The mean nearest-neighbour distance and layer spacing of 10 sheets that contain tin are given below. These values come from calculations with PET-MAD-S 1.6+D3(BJ) in UPET.

```
crystal        form  mean nearest-neighbour distance (Å)  layer spacing (Å)
Sn2Se3S    3 layers                                2.650             6.1247
Sn3Se4S2   2 layers                                2.639             6.1054
Sn4Se5S3   2 layers                                2.635             6.1118
SnSeS      3 layers                                2.628             6.0655
Sn4SeS7    2 layers                                2.577             5.9743
SnS2       4 layers                                2.571             5.9428
TiSn4S10   2 layers                                2.524             5.8961
Hf2TiSnS8  2 layers                                2.498             5.8425
PtSnS4     4 layers                                2.425             5.4936
SnO        3 layers                                2.114             5.7813
```

A tendency appears when we sort by the mean nearest-neighbour distance. As the mean nearest-neighbour distance becomes larger, the layer spacing mostly becomes larger. An example against the trend is Sn3Se4S2 compared with Sn4Se5S3. With 2.639 Å against 2.635 Å, Sn3Se4S2 has the larger mean nearest-neighbour distance. Its layer spacing, however, is smaller: 6.1054 Å against 6.1118 Å. The mean nearest-neighbour distance ranges from 2.114 Å for SnO to 2.650 Å for Sn2Se3S. So Sn2Se3S has the largest value, and SnO has the smallest.